Mean nearest-neighbour distance and Fermi velocity for a set of crystals that contain aluminium

Calculations with PBE in Quantum ESPRESSO 7.5 were carried out for 7 crystals that contain aluminium, and the resulting mean nearest-neighbour distance and Fermi velocity are collected in the table.

| crystal | mean nearest-neighbour distance (Å) | mean Fermi velocity (×10⁵ m/s) |
|---|---|---|
| ScZr2Al (Heusler) | 3.012 | 2.5 |
| TiAl (P4/mmm) | 2.824 | 3.7 |
| TiAl (P-3m1) | 2.795 | 3.7 |
| TiAl2Ir (I-4m2) | 2.761 | 4.3 |
| AlCuAgPt (F-43m) | 2.690 | 10.6 |
| Al2Cu (P-3m1) | 2.572 | 10.1 |
| AlP2 (P6/mmm) | 2.535 | 11.3 |

The smallest mean nearest-neighbour distance is obtained for AlP2 (2.535 Å) and the largest mean nearest-neighbour distance for ScZr2Al (3.012 Å). Where a crystal has a higher Fermi velocity than another, its mean nearest-neighbour distance is in most cases smaller. A counterexample is given by AlCuAgPt and Al2Cu. Although AlCuAgPt has the higher Fermi velocity (10.6 ×10⁵ m/s against 10.1 ×10⁵ m/s), a larger mean nearest-neighbour distance is obtained for it (2.690 Å against 2.572 Å).